### Calculated change in volume per atom, distance to the site's neighbours and density of states near the Fermi level of point defects in crystals that contain cadmium

The table lists the change in volume per atom, distance to the site's neighbours and density of states near the Fermi level of 6 point defects in crystals that contain cadmium. All values were calculated with PBEsol in GPAW 26.7.0.

| crystal | crystal structure | defect | change in volume (%) | mean distance to neighbours (Å) | DOS within 0.4 eV of the Fermi level (states/eV per atom) |
|---|---|---|---|---|---|
| TiZnCdPd | Pmm2 | 25% Al | 0.8 | 2.833 | 0.728 |
| TiCd | P4/nmm | 25% Pb | 5.7 | 3.088 | 0.718 |
| LiCd | Fd-3m | 6.25% Hg | -0.3 | 2.848 | 0.330 |
| Cd3Ag3Sn2 | Pmm2 | 25% Ga | -3.4 | 3.015 | 0.320 |
| LiCdSn | P6_3/mmc | 16.7% Zn | -2.9 | 2.620 | 0.316 |
| Cd3GeS4 | R3m | Ga-doped, cell of 32 atoms | -0.5 | 2.454 | 0.102 |

On the whole, the density of states near the Fermi level and the change in volume per atom rise together, though not in every case. Cd3Ag3Sn2 with 25% Ga and Ga-doped Cd3GeS4 run the other way. The density of states near the Fermi level of Cd3Ag3Sn2 with 25% Ga, at 0.320 states/eV per atom, is higher than the 0.102 states/eV per atom of Ga-doped Cd3GeS4, yet the change in volume per atom of Cd3Ag3Sn2 with 25% Ga is smaller, at -3.4 % against -0.5 %. Of all entries, TiCd with 25% Pb has the largest change in volume per atom (5.7 %) and Cd3Ag3Sn2 with 25% Ga the smallest change in volume per atom (-3.4 %).